On the net spin moment per atom, degree of spin polarisation near the Fermi level and density of states near the Fermi level of crystals of space group P6_3/mmc

The following table lists 10 crystals of space group P6_3/mmc together with their net spin moment per atom, degree of spin polarisation near the Fermi level and density of states near the Fermi level, values that were obtained from LDA calculations carried out in FLEUR MaX-R8.1. The crystal structures used in these calculations had previously been relaxed with PBEsol. The column of mean atomic masses stands apart from the rest, as these values follow from the formula rather than from the calculations.

```
crystal  mean atomic mass (u)  net moment per atom (μB)  degree of spin polarisation (%)  DOS within 0.2 eV of the Fermi level (states/eV per atom)
Ni2Pd                      75                     0.454                             66.9                                                        2.0
CrCoGe                     61                     0.579                             36.8                                                        1.3
MnCoSi                     47                     0.757                             24.2                                                        0.9
MnCoGe                     62                     0.872                             16.0                                                        0.9
CoNi3                      59                     0.880                             77.2                                                        1.6
MnOsSn                    121                     0.947                             21.8                                                        0.8
Mn3Sn                      71                     1.075                             56.9                                                        1.5
Fe3Sn                      72                     1.553                             31.5                                                        0.8
EuAgSb                    127                     2.323                             95.7                                                        1.7
GdScIn                    106                     2.482                             24.0                                                        1.5
```

There is a general tendency for the density of states near the Fermi level to increase along with the degree of spin polarisation near the Fermi level: a higher degree of spin polarisation near the Fermi level usually goes together with a higher density of states near the Fermi level. An exception can be seen in Fe3Sn compared with MnCoGe, since Fe3Sn has a higher degree of spin polarisation near the Fermi level (31.5 % as opposed to 16.0 %) but a lower density of states near the Fermi level (0.8 states/eV per atom as opposed to 0.9 states/eV per atom). Although the degree of spin polarisation near the Fermi level of MnCoSi (24.2 %) is almost identical to that of GdScIn (24.0 %), the two differ markedly in density of states near the Fermi level, with 0.9 states/eV per atom against 1.5 states/eV per atom.